Below are band gap and mean nearest-neighbour distance of 11 crystals that contain selenium, calculated with AM05+U using VASP 6.6.1. Only the mean atomic mass is not a calculated value. It follows from the formula.

| crystal | structure | band gap (eV) | mean nearest-neighbour distance (Å) | mean atomic mass (u) |
|---|---|---|---|---|
| Hg5Te3Se2 | I-4m2 | 0.00 | 2.750 | 154.37 |
| Cd5Te3Se2 | I-4m2 | 0.51 | 2.730 | 110.28 |
| Zn2Hg2SeS3 | P3m1 | 0.40 | 2.412 | 88.39 |
| Zn2CdSe3 | P3m1 | 1.03 | 2.450 | 80.01 |
| ZnSe | zinc blende | 1.89 | 2.417 | 72.18 |
| CuSe | P4_2/mmc | 0.00 | 2.389 | 71.26 |
| Zn3CdSe2S2 | P3m1 | 1.59 | 2.371 | 66.33 |
| GaCuSeS | Cc | 1.17 | 2.313 | 61.08 |
| MgMnSe2 | P-4m2 | 2.48 | 2.573 | 59.30 |
| MgZn3Se2S2 | P3m1 | 1.96 | 2.365 | 55.31 |
| Mg2Zn2SeS3 | P3m1 | 2.26 | 2.373 | 44.32 |

The mean atomic mass of ZnSe and CuSe is nearly the same, 72.18 u vs 71.26 u, while the band gap is 1.89 eV vs 0.00 eV. Where the mean atomic mass is higher, the band gap is mostly smaller. Cd5Te3Se2 breaks the pattern relative to CuSe, with a higher mean atomic mass (110.28 u vs 71.26 u) but a larger band gap (0.51 eV vs 0.00 eV). The band gap averages 2.23 eV over the 3 crystals that contain magnesium and 0.82 eV over the rest.